Entries: 9 crystals of space group P3m1 that contain selenium. Columns: elastic constant C33, formation energy and lattice parameter a, as calculated with r2SCAN in the unnamed plane-wave code. The mean atomic mass follows directly from the formula and is not a calculated value.

```
crystal,C33 (GPa),formation energy (eV/atom),a (Å),mean atomic mass (u)
MgZn2Se3,108,-1.039,4.067,65.33
ZnBeTeSe,140,-0.669,3.993,70.24
BeCd5Se3S3,108,-0.780,4.126,75.35
Cd4SeS3,90,-0.806,4.202,78.10
Zn4TeSe3,119,-0.749,4.082,78.25
Mg2Cd2TeSe3,76,-1.012,4.366,79.74
BeCdHgSe3,121,-0.538,4.087,93.15
Cd4TeSe3,78,-0.699,4.415,101.77
Hg4TeSe3,77,-0.224,4.441,145.86
```

As a rule, though not without exceptions, a crystal with a larger lattice parameter a has a lower elastic constant C33. The comparison between BeCdHgSe3 and MgZn2Se3 breaks the pattern. The lattice parameter a is 4.087 Å for BeCdHgSe3 and 4.067 Å for MgZn2Se3, but the elastic constant C33 of BeCdHgSe3, 121 GPa, is higher than the 108 GPa found for MgZn2Se3. Of all entries, ZnBeTeSe has the highest elastic constant C33 at 140 GPa, while Mg2Cd2TeSe3 has the lowest at 76 GPa.